Table of change in volume per atom and substitution energy for point defects in crystals that contain carbon

Calculations with r2SCAN in VASP provided the change in volume per atom and substitution energy of the 12 point defects in crystals that contain carbon listed here.

```
crystal	crystal structure	defect	change in volume (%)	substitution energy (eV)
Si3C	P-4m2	O-doped, cell of 32 atoms	1.052	-3.47
Hf2CN	R-3m	O-doped, cell of 28 atoms	0.123	-1.46
Cr23C6	Fm-3m	V-doped, cell of 29 atoms	0.493	-0.63
MoC	P6_3/mmc	V-doped, cell of 32 atoms	-0.619	0.13
HfNbC2	P4/mmm	Zr-doped, cell of 32 atoms	0.316	0.28
Ti3CN2	P-3m1	Zr-doped, cell of 24 atoms	2.497	0.34
Hf2Ta2NbC5	C2/m	S-doped, cell of 30 atoms	2.959	0.64
TiWC2	R-3m	Cl-doped, cell of 52 atoms	2.733	1.41
Zr4CN3	P2/m	Cl-doped, cell of 32 atoms	3.046	3.03
Ti8C5	R-3m	Ge-doped, cell of 26 atoms	4.400	4.24
C	diamond	Be-doped, cell of 54 atoms	1.341	5.01
SiC	P6_3mc	Se-doped, cell of 32 atoms	2.914	6.65
```

Crystals with a higher substitution energy mostly have a larger change in volume per atom as well. Be-doped C and S-doped Hf2Ta2NbC5 run against this tendency. The substitution energy is 5.01 eV for Be-doped C and 0.64 eV for S-doped Hf2Ta2NbC5, but the change in volume per atom of Be-doped C, 1.341 %, is smaller than that of S-doped Hf2Ta2NbC5, 2.959 %.

Another case is V-doped MoC, whose substitution energy (0.13 eV) is higher than that of O-doped Si3C (-3.47 eV), while its change in volume per atom (-0.619 %) is smaller than that of O-doped Si3C (1.052 %). Of the crystals listed, Se-doped SiC has the highest substitution energy (6.65 eV) and O-doped Si3C the lowest (-3.47 eV). Energies of the neutral defects are referenced to the pure elements, with which atoms are exchanged.